Crystals of space group P4mm: calculated minimum direct gaps

We consider 11 crystals of space group P4mm. Their minimum direct gaps were calculated at the r2SCAN+D3(BJ) level with GPAW and are listed in the table. All structures used here were relaxed beforehand with PBE+D3(BJ). The mean atomic mass is given for reference and follows from the formula, not from the calculations.

| crystal | mean atomic mass (u) | minimum direct gap (eV) |
|---|---|---|
| Ca2CdSnF8 | 39 | 3.62 |
| In2IBrO2 | 78 | 0.97 |
| ZnSnO2 | 54 | 2.07 |
| As2IBrO2 | 65 | 1.48 |
| AgBiO2 | 87 | 0.71 |
| MgSnO2 | 44 | 2.35 |
| TlSbO2 | 90 | 2.12 |
| MgPbO2 | 66 | 2.66 |
| Sb2IBrO2 | 80 | 1.93 |
| Ca2SnPbF8 | 47 | 3.73 |
| AuSbO2 | 88 | 0.88 |

The largest minimum direct gap in the table belongs to Ca2SnPbF8 (3.73 eV), and the smallest to AgBiO2 (0.71 eV). Crystals with a larger minimum direct gap tend to have a lower mean atomic mass, although the trend is not strict. TlSbO2 runs against this trend. Its minimum direct gap is larger than that of In2IBrO2 (2.12 eV against 0.97 eV), yet its mean atomic mass is higher (90 u against 78 u). Averaged over the 4 crystals that contain tin, the minimum direct gap is 2.94 eV. For the remaining crystals, the average is 1.54 eV.